We compute the band gap and effective hole mass of 10 crystals that contain magnesium with PBE+D3(BJ), using CP2K 2026.2, and collect the results in the table below. All calculations use structures that we first relax with PBE. The mean atomic mass column reflects the composition only and is not a result of the calculations.

| crystal | structure | mean atomic mass (u) | band gap (eV) | hole mass (mₑ) |
|---|---|---|---|---|
| SrMg2Bi2 | P-3m1 | 110.84 | 0.546 | 0.1 |
| MgZn2CdTe4 | Cm | 97.23 | 1.055 | 0.2 |
| Mg2Cd4Se5S | P3m1 | 77.10 | 0.930 | 0.3 |
| SrMg2Sb2 | P-3m1 | 75.95 | 0.955 | 0.2 |
| SrMg2As2 | P-3m1 | 57.21 | 1.340 | 0.2 |
| SrMg2P2 | P-3m1 | 39.64 | 1.450 | 0.3 |
| Mg6SeS5 | P3m1 | 32.09 | 2.656 | 0.7 |
| Mg3Al2S6 | Pnnm | 29.02 | 3.381 | 1.0 |
| Mg4SiSnO8 | F-43m | 26.57 | 3.066 | 3.1 |
| Li6MgO4 | P6_3mc | 11.81 | 4.232 | 1.5 |

The table spans effective hole mass values between 0.1 mₑ, for SrMg2Bi2, and 3.1 mₑ, for Mg4SiSnO8. A larger effective hole mass mostly goes with a lower mean atomic mass in this set. Mg2Cd4Se5S and SrMg2As2 illustrate a departure: the effective hole mass is 0.3 mₑ for Mg2Cd4Se5S and 0.2 mₑ for SrMg2As2, but the mean atomic mass of Mg2Cd4Se5S (77.10 u) is higher than that of SrMg2As2 (57.21 u). The 4 crystals that contain strontium have a mean effective hole mass of 0.2 mₑ, and the remaining ones a mean effective hole mass of 1.1 mₑ.

Measured band gaps are usually larger than those that PBE+D3(BJ) gives.